Maximum atomic spin moment and density of states near the Fermi level for a set of crystals that contain vanadium

For 15 crystals that contain vanadium, we calculated the maximum atomic spin moment and density of states near the Fermi level with PBE as implemented in CP2K. The crystal structures had been relaxed beforehand with a different method, rev-vdW-DF2.

| crystal | structure | max. spin moment of an atom (μB) | DOS within 0.2 eV of the Fermi level (states/eV per atom) |
|---|---|---|---|
| VMoSe3S | P3m1 | 1.1 | 0.159 |
| VWSe2S2 | P3m1 | 1.1 | 0.232 |
| VSbS3 | P3m1 | 2.3 | 0.239 |
| VTe2 | P6_3/mmc | 1.2 | 0.272 |
| HfVSnSe6 | P3m1 | 1.8 | 0.335 |
| Ti2VSe4S2 | P3m1 | 1.4 | 0.341 |
| VWTe2S2 | P-6m2 | 1.0 | 0.345 |
| VPtSnSe6 | P3m1 | 1.9 | 0.355 |
| V2TeSeS2 | P3m1 | 1.1 | 0.361 |
| ZrVSnSe6 | P3m1 | 1.8 | 0.367 |
| TiVSnSe6 | P3m1 | 1.7 | 0.384 |
| VSnTe3Se | P3m1 | 1.5 | 0.424 |
| HfVTe4 | P2/m | 2.0 | 0.504 |
| VPtSe2S2 | P-3m1 | 1.7 | 0.523 |
| NbVSe4 | P-6m2 | 1.2 | 0.611 |

No consistent trend connects the maximum atomic spin moment with the density of states near the Fermi level in this table. The largest maximum atomic spin moment in the table belongs to VSbS3, at 2.3 μB, and the smallest maximum atomic spin moment to VWTe2S2, at 1.0 μB.

Calculations such as these cannot show whether every crystal in the set can be made. Some are known only on paper.